For a first look at crystals that contain aluminium, the table shows the maximum zone-centre phonon frequency without LO shift and Fermi velocity of 15 of them, as calculated with r2SCAN in VASP 6.6.1.

| crystal | structure | max. phonon at Γ, no LO shift (cm⁻¹) | mean Fermi velocity (×10⁵ m/s) |
|---|---|---|---|
| LuAlAu | half-Heusler | 204 | 2.75 |
| TiAlRu2 | Heusler | 330 | 3.44 |
| Al3Mo | I4/mmm | 388 | 3.61 |
| ThAl | Cmcm | 344 | 3.66 |
| TiAlPt2 | P4/mmm | 337 | 3.67 |
| Ti2AlGa | Cmmm | 350 | 3.68 |
| SrAlGa | P-6m2 | 293 | 5.31 |
| BaAlSn | P-6m2 | 311 | 5.32 |
| NbAl3 | Cmmm | 363 | 5.57 |
| TaAl | WC type | 337 | 6.20 |
| AlCu2W | P4/mmm | 312 | 7.40 |
| AlCu | Pmmn | 356 | 8.82 |
| AlSb | rock salt | 162 | 8.82 |
| AlBAs2 | P-3m1 | 275 | 9.35 |
| AlAg | Pmmn | 295 | 9.97 |

If you compare the maximum zone-centre phonon frequency without LO shift with the Fermi velocity, no clear pattern shows up in this table. We can split the table into two groups: 3 crystals that contain titanium, with a mean Fermi velocity of 3.60 ×10⁵ m/s, and the rest, with a mean of 6.40 ×10⁵ m/s. Of all the crystals in the table, AlAg has the highest Fermi velocity, 9.97 ×10⁵ m/s, and LuAlAu has the lowest, 2.75 ×10⁵ m/s.